# Calculated band gaps for crystals of four elements

Below you'll find band gaps for 10 crystals of four elements. These are calculated values (PBE+D3(BJ), run in GPAW). The mean atomic mass column comes straight from the formula, not from the calculations.

| crystal | structure | mean atomic mass (u) | band gap (eV) |
|---|---|---|---|
| WMo3Te6Se2 | Pm | 116 | 0.000 |
| TaSnTe2S2 | P-6m2 | 103 | 0.000 |
| Hf2Pt2Se7S | P3m1 | 111 | 0.000 |
| TiWMo2Se8 | Pm | 88 | 0.000 |
| ZrNbTeS3 | P3m1 | 68 | 0.000 |
| Cu2SiP2Cl2 | Fmm2 | 41 | 0.294 |
| GeSnSeS3 | Pm | 61 | 0.481 |
| SbI3Cl7F | P1 | 64 | 1.167 |
| YInTe2Cl2 | Pc | 88 | 1.613 |
| ScAlB10N12 | Imm2 | 15 | 2.963 |

The 4 crystals that contain selenium have a mean band gap of 0.120 eV. The rest come to 1.006 eV. As a rule, a larger band gap goes along with a lower mean atomic mass in this table, though it doesn't hold for every pair. It doesn't hold for YInTe2Cl2 and Cu2SiP2Cl2. With 1.613 eV against 0.294 eV, YInTe2Cl2 has the larger band gap of the two, yet its mean atomic mass (88 u) is higher than that of Cu2SiP2Cl2 (41 u). Band gaps calculated with PBE+D3(BJ) are usually smaller than measured ones.